### Calculated formation energies of crystals of four elements

We calculated the formation energies of 19 crystals of four elements with PBEsol, using GPAW, and collected the results in the table below. The mean atomic mass comes straight from the formula, not from the calculations.

| crystal | structure | formation energy (eV/atom) | mean atomic mass (u) |
|---|---|---|---|
| Li2NbVS6 | R-3 | -0.88 | 35.0 |
| Ti2TaNbO8 | Pm | -2.88 | 41.5 |
| Ti3Co2NiSi3 | Amm2 | -0.86 | 44.9 |
| Li4ZnGaAg2 | R3m | -0.25 | 47.3 |
| BaSi2PbO6 | Amm2 | -2.37 | 49.7 |
| Sr2CdFeO4 | I4/mmm | -1.91 | 50.9 |
| Hf2TiNbO8 | P2 | -3.15 | 52.1 |
| Rb4TiPtCl12 | P-3m1 | -1.58 | 56.1 |
| Fe6Si3GeSn2 | P-6m2 | -0.26 | 60.8 |
| Zn2Cd2SeS3 | Fmm2 | -0.69 | 66.3 |
| BaCaPb2O6 | P4/mmm | -1.64 | 68.8 |
| Hf3Co4Ni2Si6 | C2/m | -0.81 | 70.5 |
| HfTa2Nb3C6 | Cm | -0.73 | 74.3 |
| MgHfCu2Se4 | P-3m1 | -0.54 | 80.7 |
| TiCuAgW | P4mm | 0.21 | 100.8 |
| Cd3Hg3TeS5 | P3m1 | -0.37 | 102.2 |
| Zn3AlPd2Pt2 | Fmm2 | -0.68 | 103.3 |
| GaCuAgPt | Pmmm | -0.24 | 109.1 |
| Cu2AgAuSn2 | I4mm | -0.06 | 111.6 |

The mean atomic mass mostly goes up with the formation energy. Li4ZnGaAg2 and BaCaPb2O6 run the other way. The formation energy of Li4ZnGaAg2, at -0.25 eV/atom, is higher than the -1.64 eV/atom of BaCaPb2O6, yet the mean atomic mass of Li4ZnGaAg2 is lower, at 47.3 u against 68.8 u.

Li2NbVS6 and Hf2TiNbO8 are another exception. Li2NbVS6 has the higher formation energy (-0.88 eV/atom against -3.15 eV/atom), yet its mean atomic mass is lower than that of Hf2TiNbO8: 35.0 u against 52.1 u. Compare Zn2Cd2SeS3 and Zn3AlPd2Pt2. Their formation energy is nearly equal, -0.69 eV/atom and -0.68 eV/atom, while their mean atomic mass clearly differs, 66.3 u and 103.3 u. Averaged over the 5 crystals that contain oxygen, the formation energy is -2.39 eV/atom. For the others it is -0.55 eV/atom. The range of formation energy runs from -3.15 eV/atom for Hf2TiNbO8 up to 0.21 eV/atom for TiCuAgW.